## Lattice parameter a, band gap, density and formation energy of crystals of space group P3m1 that contain sulfur

For 10 crystals of space group P3m1 that contain sulfur, the lattice parameter a, band gap, density and formation energy listed here come from calculations with rVV10, carried out in Quantum ESPRESSO 7.5.

| crystal | a (Å) | band gap (eV) | density (g/cm³) | formation energy (eV/atom) |
|---|---|---|---|---|
| TaWMoS6 | 3.267 | 0.00 | 6.39 | −1.00 |
| Mo2TeSeS2 | 3.344 | 0.00 | 6.11 | −0.64 |
| Ge2SeS3 | 3.522 | 0.00 | 4.23 | −0.24 |
| Sn2SeS3 | 3.780 | 0.73 | 4.71 | −0.44 |
| Al4TeSeS2 | 3.804 | 0.70 | 3.09 | −0.73 |
| Sc2Ge2SeS4 | 3.833 | 0.99 | 3.73 | −1.21 |
| Sc2Ge2Se2S3 | 3.871 | 0.98 | 4.01 | −1.16 |
| Sn2TeSeS2 | 3.874 | 0.00 | 5.24 | −0.16 |
| In3GeSbS7 | 3.897 | 0.50 | 4.57 | −0.54 |
| In4TeSeS2 | 4.116 | 0.00 | 5.00 | −0.48 |

The 4 crystals in the table that contain germanium have a mean band gap of 0.62 eV, compared with 0.24 eV for the rest. In most cases, the crystals with the higher density turn out to be the ones with the smaller band gap. The trend does not always hold. Sn2SeS3 has a higher density than Ge2SeS3 (4.71 g/cm³ against 4.23 g/cm³), yet its band gap is larger: 0.73 eV compared with 0.00 eV. The same kind of departure appears for Sc2Ge2Se2S3 and Al4TeSeS2. Here Sc2Ge2Se2S3 is the crystal with the higher density, at 4.01 g/cm³ rather than 3.09 g/cm³, but its band gap, 0.98 eV, is larger than the 0.70 eV of Al4TeSeS2.